Computed density, lattice parameter a and Fermi velocity of crystals of space group F-43m

For 15 crystals of space group F-43m, the density, lattice parameter a and Fermi velocity given here were computed with LDA, using SIESTA. The mean atomic mass in the table is not a calculated result but follows directly from the chemical formula. The volumes calculated with LDA are usually slightly too small, so the resulting densities are slightly too high.

| crystal | mean atomic mass (u) | density (g/cm³) | a (Å) | mean Fermi velocity (×10⁵ m/s) |
|---|---|---|---|---|
| CuAgAuSn | 121.8 | 12.262 | 6.414 | 11.5 |
| LiMgPtSn | 86.3 | 8.816 | 6.382 | 9.9 |
| Li2InAu | 81.4 | 8.369 | 6.370 | 10.9 |
| Cu2AuSb | 111.5 | 11.547 | 6.353 | 5.5 |
| Mg2GaPt | 78.4 | 8.306 | 6.305 | 10.4 |
| Li2InPd | 58.8 | 6.392 | 6.252 | 9.0 |
| Li2InPt | 80.9 | 8.833 | 6.244 | 9.1 |
| Li2InRh | 57.9 | 6.512 | 6.182 | 7.6 |
| Li2CuSn | 49.0 | 5.603 | 6.149 | 10.4 |
| Li2InNi | 46.8 | 5.659 | 6.036 | 7.0 |
| Li2AlPd | 36.8 | 4.577 | 5.979 | 8.7 |
| AlNiRu2 | 72.0 | 9.457 | 5.869 | 1.6 |
| InCoNiCu | 74.0 | 9.843 | 5.846 | 2.3 |
| AlNiCu2 | 53.2 | 7.868 | 5.642 | 8.5 |
| Mn2CoGe | 60.4 | 9.123 | 5.602 | 1.3 |

Sorting the table by lattice parameter a shows the Fermi velocity changing in the same direction in most cases, if not in all. Among the crystals that break the pattern are Cu2AuSb and Li2CuSn, where a larger lattice parameter a for Cu2AuSb (6.353 Å against 6.149 Å) goes with a lower Fermi velocity (5.5 ×10⁵ m/s against 10.4 ×10⁵ m/s). At 11.5 ×10⁵ m/s, the Fermi velocity of CuAgAuSn is the highest listed, whereas that of Mn2CoGe, at 1.3 ×10⁵ m/s, is the lowest. Replacing one element by the next one down its group raises the Fermi velocity at every step: Li2InNi 7.0 ×10⁵ m/s, Li2InPd 9.0 ×10⁵ m/s, Li2InPt 9.1 ×10⁵ m/s.